Results for films with (111) faces that contain gold: density of states near the Fermi level and work function

Below are 9 films with (111) faces that contain gold with their density of states near the Fermi level and work function. All values were calculated with PBE in GPAW. The structures had already been relaxed with PBEsol before any of these calculations.

| crystal | crystal structure | film | DOS within 0.2 eV of the Fermi level (states/eV per atom) | work function (eV) |
|---|---|---|---|---|
| Ga2Au(111) | antifluorite | 7.0 Å | 0.4 | 4.19 |
| Cu3Au(111) | Cu3Au type | 6.4 Å | 0.4 | 4.55 |
| Ta6Au(111) | – | 13 Å, Au at the surface | 1.2 | 4.55 |
| Ag2Au3(111) | – | 12 Å, Ag at the surface | 0.3 | 4.56 |
| Ag2Au(111) | – | 7 Å, Ag at the surface | 0.3 | 4.59 |
| Ni2Au3(111) | – | 12 Å, Ni at the surface | 1.4 | 4.80 |
| Au(111) | fcc | 14.1 Å | 0.2 | 4.84 |
| Fe6AuPt(111) | – | 8 Å, Au at the surface | 1.1 | 4.94 |
| Au2Ru3(111) | – | 11 Å, Au at the surface | 0.8 | 4.94 |

The density of states near the Fermi level and the work function seem to vary quite independently of each other in these crystals.